## Computed band gaps across crystals that contain oxygen

For 7 crystals that contain oxygen, I calculated band gaps with LAK in VASP 6.6.1, and the table collects them. Before these runs, all structures were relaxed with r2SCAN. The column for mean atomic mass doesn't depend on the calculations at all, only on the formula.

\begin{tabular}{lrrr}
\hline
crystal & structure & mean atomic mass (u) & band gap (eV) \\
\hline
HgO2 & Pa-3 & 78 & 0.00 \\
Ba2TiVO6 & P4/mmm & 47 & 0.00 \\
KCaNbWO6 & F-43m & 45 & 0.00 \\
NaBiO3 & R-3 & 56 & 1.71 \\
LaInO3 & Pnma & 60 & 3.84 \\
NaLaZr2O6 & P4/mmm & 44 & 3.86 \\
MgHf2O5 & Cmcm & 58 & 5.49 \\
\hline
\end{tabular}

Comparing mean atomic mass with band gap across the table, I don't see a clear pattern.